## Distance to the site's neighbours, density of states near the Fermi level and change in volume per atom of point defects in crystals that contain gallium

Each row is one of 9 point defects in crystals that contain gallium, and the columns give its distance to the site's neighbours, density of states near the Fermi level and change in volume per atom as calculated with PBEsol using VASP.

```
crystal      crystal structure                      defect  mean distance to neighbours (Å)  DOS within 0.4 eV of the Fermi level (states/eV per atom)  change in volume (%)
Hf2GaSb3                 P-4m2                       25% W                           2.8951                                                      0.367                 -3.16
Ga2PN                     P3m1                       25% C                           2.0065                                                      0.113                 -0.66
Ta2GaC                P6_3/mmc   N-doped, cell of 32 atoms                           2.1632                                                      0.360                 -0.21
GaW3                     Pm-3n  Zn-doped, cell of 32 atoms                           2.7597                                                      0.365                 -0.12
ZrGaCo2                Heusler  Al-doped, cell of 32 atoms                           2.5755                                                      0.600                  0.09
GaInSbP                   P3m1                    11.1% Sn                           2.6964                                                      0.225                  0.55
Al2Ga2Sb3As                R3m  Cd-doped, cell of 32 atoms                           2.7298                                                      0.122                  0.58
GaIn2SbAs2                P3m1  Sn-doped, cell of 24 atoms                           2.6649                                                      0.149                  1.28
Al3GaNi4                P4/mmm                    8.33% In                           2.5768                                                      0.436                  1.81
```

The change in volume per atom ranges from -3.16 % for Hf2GaSb3 with 25% W up to 1.81 % for Al3GaNi4 with 8.33% In. The change in volume per atom does not follow the density of states near the Fermi level in any clear way here. A similar density of states near the Fermi level does not mean a similar change in volume per atom. Hf2GaSb3 with 25% W and N-doped Ta2GaC have a density of states near the Fermi level of 0.367 states/eV per atom and 0.360 states/eV per atom, but a change in volume per atom of -3.16 % and -0.21 %.